Computed Fermi velocity and mean nearest-neighbour distance of crystals of two elements

For 14 crystals of two elements, I calculated the Fermi velocity and mean nearest-neighbour distance with BEEF-vdW, using VASP 6.6.1. The values are collected below.

| crystal | mean Fermi velocity (×10⁵ m/s) | mean nearest-neighbour distance (Å) |
|---|---|---|
| ZnS (rock salt) | 3.090 | 2.569 |
| TiIr3 (Cu3Au type) | 4.530 | 2.746 |
| NiN (zinc blende) | 4.655 | 1.886 |
| AlTe (rock salt) | 9.431 | 2.947 |
| BS (NiAs type) | 10.450 | 2.220 |
| NbC (WC type) | 3.508 | 2.277 |
| MoC (WC type) | 5.486 | 2.201 |
| Se2C (CdI2 type) | 5.703 | 2.278 |
| PbTe (CsCl type) | 5.414 | 3.501 |
| Nb2Ru (I4/mmm) | 3.852 | 2.777 |
| CoN (zinc blende) | 4.797 | 1.850 |
| Cu2W (P6/mmm) | 2.710 | 2.494 |
| AuPt3 (I4/mmm) | 2.832 | 2.857 |
| In2Co (P4/mmm) | 4.405 | 2.705 |

The Fermi velocity ranges from 2.710 ×10⁵ m/s for Cu2W to 10.450 ×10⁵ m/s for BS. Within this table, knowing the mean nearest-neighbour distance of a crystal tells one little about its Fermi velocity. Although the mean nearest-neighbour distance is almost identical for BS (2.220 Å) and MoC (2.201 Å), the Fermi velocity differs markedly: 10.450 ×10⁵ m/s against 5.486 ×10⁵ m/s.